# Films with (010) faces: density of states near the Fermi level, work function and surface energy

The density of states near the Fermi level, work function and surface energy shown here for 10 films with (010) faces are calculated values. CP2K 2026.2 was used, with PBE as the method.

| crystal | crystal structure | film | DOS within 0.2 eV of the Fermi level (states/eV per atom) | work function (eV) | surface energy (J/m²) |
|---|---|---|---|---|---|
| Hg(010) | bcc | 11.3 Å | 0.173 | 4.114 | 0.1 |
| NiSb2(010) | Pnnm | 6.4 Å | 0.896 | 4.442 | 0.9 |
| NaY2ScS4(010) | C2/m | 7.7 Å | 0.442 | 2.870 | 0.9 |
| TiGe2(010) | Fddd | 6.5 Å | 0.517 | 4.646 | 1.2 |
| TiAl2(010) | Cmmm | 6.0 Å | 0.425 | 4.188 | 1.6 |
| Al2CoPt2(010) | Imm2 | 7.4 Å | 0.699 | 4.791 | 1.8 |
| W3MoSi8(010) | Cmmm | 7.9 Å | 0.543 | 4.543 | 2.4 |
| TiMo2(010) | Fmmm | 6.9 Å | 1.395 | 4.725 | 2.5 |
| VNiPt(010) | Imm2 | 3.7 Å | 2.079 | 4.680 | 2.7 |
| NiIrSi2(010) | Pmc2_1 | 6.0 Å | 0.636 | 4.831 | 2.7 |

The largest work function in the table is found for NiIrSi2(010) (4.831 eV), the smallest for NaY2ScS4(010) (2.870 eV). When the crystals are compared by surface energy, those with the higher values are mostly found to have a larger work function too. An exception is found for VNiPt(010) and Al2CoPt2(010): the surface energy of VNiPt(010) is higher (2.7 J/m² against 1.8 J/m²), yet its work function is smaller (4.680 eV against 4.791 eV).